We calculated the Fermi velocity, density and lattice parameter a of 15 crystals with the rock-salt structure. The method was rev-vdW-DF2, and the program was Quantum ESPRESSO. The mean atomic mass is given for reference. It is obtained from the formula, not from the calculations.

| crystal | mean Fermi velocity (×10⁵ m/s) | density (g/cm³) | a (Å) | mean atomic mass (u) |
|---|---|---|---|---|
| TiN | 7.09 | 5.4 | 4.231 | 30.94 |
| VN | 4.33 | 6.3 | 4.101 | 32.47 |
| ZnS | 4.04 | 5.0 | 5.066 | 48.72 |
| NbC | 8.02 | 7.8 | 4.473 | 52.46 |
| ZrN | 10.16 | 7.3 | 4.580 | 52.62 |
| NbN | 8.62 | 8.3 | 4.411 | 53.46 |
| AsS | 11.64 | 4.6 | 5.355 | 53.49 |
| GaSe | 9.55 | 5.9 | 5.506 | 74.35 |
| HfN | 10.73 | 13.8 | 4.524 | 96.25 |
| TaC | 9.46 | 14.4 | 4.461 | 96.48 |
| TaN | 10.11 | 15.2 | 4.401 | 97.48 |
| HgF | 5.55 | 10.2 | 5.230 | 109.79 |
| HgS | 5.55 | 9.1 | 5.528 | 116.33 |
| CdTe | 5.52 | 7.1 | 6.076 | 120.00 |
| HgI | 6.50 | 8.1 | 6.456 | 163.75 |

- The mean atomic mass generally increases with the lattice parameter a. This holds for most, though not necessarily all, of the crystals.
- ZnS and TaN run against this trend. ZnS has the larger lattice parameter a (5.066 Å against 4.401 Å). Yet its mean atomic mass is lower, at 48.72 u against 97.48 u.
- In the series VN 4.101 Å, NbN 4.411 Å, TaN 4.401 Å, one element moves down its group. The lattice parameter a does not change in one direction throughout.
- The lattice parameter a of HgI is the largest in this set, at 6.456 Å. At the other end, VN has a lattice parameter a of 4.101 Å.
- Averaged over the 6 crystals that contain nitrogen, the lattice parameter a is 4.375 Å. Averaged over the rest, it is 5.350 Å.